In this example, VASP and AM05 were used to calculate the effective hole mass, effective electron mass and mean nearest-neighbour distance for 11 crystals that contain zinc, and the results are collected in the table below.

| crystal | structure | hole mass (mₑ) | electron mass (mₑ) | mean nearest-neighbour distance (Å) |
|---|---|---|---|---|
| ZnTe | P6_422 | 0.10 | 0.054 | 2.670 |
| MgZnHgTe3 | Imm2 | 0.18 | 0.070 | 2.731 |
| ZnCd2Te3 | Cmc2_1 | 0.19 | 0.070 | 2.699 |
| ZnTe | zinc blende | 0.19 | 0.086 | 2.637 |
| ZnTe | wurtzite | 0.23 | 0.089 | 2.637 |
| Zn3Te2S | C222 | 0.24 | 0.111 | 2.461 |
| ZnO | wurtzite | 0.44 | 0.145 | 1.977 |
| ZnS | wurtzite | 0.45 | 0.178 | 2.326 |
| MgZnSe2 | Fd-3m | 0.53 | 0.216 | 2.667 |
| Mg2Zn3CdO6 | P31m | 0.66 | 0.222 | 1.986 |
| ZnGa2S4 | I-4 | 0.46 | 0.227 | 2.292 |

Looking down the column, MgZnHgTe3 has the largest mean nearest-neighbour distance in the table (2.731 Å), while ZnO has the smallest (1.977 Å). As a general pattern, the mean nearest-neighbour distance tends to be smaller where the effective electron mass is larger. Some crystals may not follow it. Looking closely, MgZnSe2 and Zn3Te2S do not fit the pattern. The effective electron mass is 0.216 mₑ for MgZnSe2 and 0.111 mₑ for Zn3Te2S, while the mean nearest-neighbour distance is 2.667 Å for MgZnSe2 and 2.461 Å for Zn3Te2S, so the mean nearest-neighbour distance of MgZnSe2 is larger. For a further exception, take ZnGa2S4 and ZnO. You would expect ZnGa2S4, with the larger effective electron mass of 0.227 mₑ against 0.145 mₑ, to follow the trend. Its mean nearest-neighbour distance, however, is larger: 2.292 Å for ZnGa2S4 compared with 1.977 Å for ZnO.